A table of electron affinity, ionisation energy and band gap for films with (001) faces

Here we look at 12 films with (001) faces. For each one, r2SCAN calculations in the unnamed code gave the electron affinity, ionisation energy and band gap shown in the table.

| crystal | crystal structure | film | electron affinity (eV) | ionisation energy (eV) | band gap (eV) |
|---|---|---|---|---|---|
| CO2(001) | P4_12_12 | 9.9 Å | 3.183 | 9.45 | 6.3 |
| HfO2(001) | P2_1/c | 10.6 Å | 2.767 | 7.48 | 4.7 |
| Al2O3(001) | C2/m | 16.5 Å | 3.169 | 6.85 | 3.7 |
| TaInO4(001) | P2/c | 10.3 Å | 3.687 | 7.02 | 3.3 |
| Ge(001) | diamond | 7.2 Å, H-capped | 3.216 | 5.11 | 1.9 |
| Th2CeO6(001) | Immm | 5.8 Å | 2.486 | 4.25 | 1.8 |
| Si3Ge2(001) | C2/m | 10.7 Å, H-capped | 3.528 | 5.01 | 1.5 |
| Ba2CuP2O8(001) | C2/m | 6.6 Å | 4.022 | 5.44 | 1.4 |
| Ag2SeO4(001) | Fddd | 15.7 Å | 5.377 | 6.46 | 1.1 |
| PtSbAs(001) | P2_13 | 6.2 Å | 4.609 | 5.01 | 0.4 |
| LaAs(001) | rock salt | 9.2 Å | 3.638 | 3.80 | 0.2 |
| RuS2(001) | Pnnm | 9.0 Å | 4.831 | 4.98 | 0.1 |

Compare the band gap and electron affinity columns: a larger band gap tends to go with a smaller electron affinity. One pair that goes against it is CO2(001) (band gap 6.3 eV, electron affinity 3.183 eV) and Th2CeO6(001) (band gap 1.8 eV, electron affinity 2.486 eV). CO2(001) has the larger band gap, yet its electron affinity is larger. The largest electron affinity in the table belongs to Ag2SeO4(001) (5.377 eV), the smallest to Th2CeO6(001) (2.486 eV).